Antimony-doped crystals that contain sulfur: change in volume per atom and maximum atomic spin moment

Values of change in volume per atom and maximum atomic spin moment for 6 antimony-doped crystals that contain sulfur. They were calculated in the unnamed code with r2SCAN+rVV10.

| crystal | crystal structure | defect | change in volume (%) | max. spin moment of an atom (μB) |
|---|---|---|---|---|
| BeS | zinc blende | Sb-doped, cell of 54 atoms | 1.9 | 0.20 |
| Zn2Cd2SeS3 | R3m | Sb-doped, cell of 32 atoms | 1.4 | 0.28 |
| ZnS | P6_3mc | Sb-doped, cell of 36 atoms | 3.0 | 0.35 |
| Cd5HgSe5S | R3 | Sb-doped, cell of 48 atoms | 0.9 | 0.31 |
| Al4SeC2S | I-4 | Sb-doped, cell of 64 atoms | 1.0 | 0.25 |
| CdAg2SiS4 | Pmn2_1 | Sb-doped, cell of 32 atoms | 2.5 | 0.24 |

The largest maximum atomic spin moment is that of Sb-doped ZnS, at 0.35 μB. The smallest maximum atomic spin moment is that of Sb-doped BeS, at 0.20 μB. No clear trend connects change in volume per atom with maximum atomic spin moment for these crystals.